Here we look at 6 crystals of three elements. Their band gaps were calculated with M11, using VASP 6.6.1, and are collected in the table. Before these calculations, the structures were relaxed with a different method, HSE06. The mean atomic mass in the table is simply derived from the formula of each crystal.

```
crystal  structure  band gap (eV)  mean atomic mass (u)
Mg3BN3      P4/mmm           6.22                  18.0
AlCuO2        R-3m           9.69                  30.6
GaCuO2        R-3m           8.92                  41.3
AlCuTe2      I-42d           6.52                  86.4
AgInTe2      I-42d           5.04                 119.5
HgPbSe2      P-4m2           4.63                 141.4
```

The band gap ranges from 4.63 eV for HgPbSe2 up to 9.69 eV for AlCuO2. Crystals with a larger band gap mostly have a lower mean atomic mass. Not every pair follows this. Although GaCuO2 has a larger band gap than Mg3BN3 (8.92 eV against 6.22 eV), its mean atomic mass is higher (41.3 u against 18.0 u). If we separate the 3 crystals that contain copper from the rest, the mean band gap is 8.38 eV for the first group and 5.30 eV for the second.